I used VASP with PBE+D3(BJ) to calculate the minimum direct gap, energy above the bulk and mean nearest-neighbour distance of 7 sheets that contain bromine. The table collects the results.

| crystal | form | minimum direct gap (eV) | energy above the bulk (J/m²) | mean nearest-neighbour distance (Å) |
|---|---|---|---|---|
| Zr2BrN2Cl | 3 layers | 1.5 | 0.31 | 2.3632 |
| BiSbBr6 | 2 layers | 2.5 | 0.19 | 2.8358 |
| PtPBr | single layer | 2.1 | 0.38 | 2.4798 |
| LuScBr2O2 | single layer | 3.9 | 0.31 | 2.4358 |
| ZnSnBr6 | 3 layers | 1.9 | 0.21 | 2.6305 |
| SbBrO | single layer | 2.8 | 0.31 | 2.5474 |
| Mg2SnBr6 | single layer | 3.3 | 0.18 | 2.7168 |

Where the mean nearest-neighbour distance is larger, the energy above the bulk tends to be lower. One deviation concerns PtPBr and Zr2BrN2Cl: with 2.4798 Å against 2.3632 Å, PtPBr has the larger mean nearest-neighbour distance, yet its energy above the bulk, 0.38 J/m², is higher than the 0.31 J/m² of Zr2BrN2Cl. In this table the largest mean nearest-neighbour distance belongs to BiSbBr6, with 2.8358 Å, and the smallest mean nearest-neighbour distance to Zr2BrN2Cl, with 2.3632 Å.